**Calculated maximum shift of a host atom, outward shift of the neighbours and defect formation energy of gallium vacancies in crystals that contain selenium**

I ran PBE+D3(BJ) calculations in the unnamed plane-wave code for 8 gallium vacancies in crystals that contain selenium. The table gives the resulting maximum shift of a host atom, outward shift of the neighbours and defect formation energy for each of them.

| crystal | crystal structure | defect | max. shift of a host atom (Å) | mean outward shift of neighbours (Å) | defect formation energy (eV) |
|---|---|---|---|---|---|
| GaSe | R3m | Ga vacancy (site 1 of 2), +2% biaxial strain in the (0001) plane, cell of 27 atoms | 1.49 | 0.29 | 1.547 |
| Ga3InSe3S | P3m1 | Ga vacancy (next to 1 Ga and 3 S), +2% biaxial strain in the (0001) plane, cell of 31 atoms | 1.03 | 0.20 | 2.772 |
| Ga8Se5S3 | P3m1 | Ga vacancy (site 1 of 8), cell of 47 atoms | 0.62 | 0.01 | 3.261 |
| Ga3InSe4 | P2_1/m | Ga vacancy (site 2 of 3), cell of 31 atoms | 1.00 | -0.45 | 2.763 |
| GaIn3Se4 | P3m1 | Ga vacancy, cell of 31 atoms | 1.17 | -0.52 | 2.096 |
| GaIn3Se3S | P3m1 | Ga vacancy, cell of 31 atoms | 1.07 | -0.53 | 2.302 |
| GaIn3Te2Se2 | P3m1 | Ga vacancy, cell of 31 atoms | 1.04 | -0.56 | 1.991 |
| Ga3InTeSe3 | P3m1 | Ga vacancy (next to 1 Ga and 3 Se), −0.75% biaxial strain in the (0001) plane, cell of 31 atoms | 2.29 | -0.64 | 1.361 |

As a rule, where the defect formation energy is higher, the maximum shift of a host atom is smaller. Compare the Ga vacancy in Ga3InSe3S with the Ga vacancy in Ga3InSe4: with defect formation energy values of 2.772 eV and 2.763 eV, the defect formation energy of the Ga vacancy in Ga3InSe3S is higher. Its maximum shift of a host atom, however, is larger, at 1.03 Å against 1.00 Å. Of all entries, the Ga vacancy in Ga8Se5S3 has the highest defect formation energy, at 3.261 eV, and the Ga vacancy in Ga3InTeSe3 the lowest, at 1.361 eV. The defect energies are for neutral defects, with atoms exchanged with the pure elements.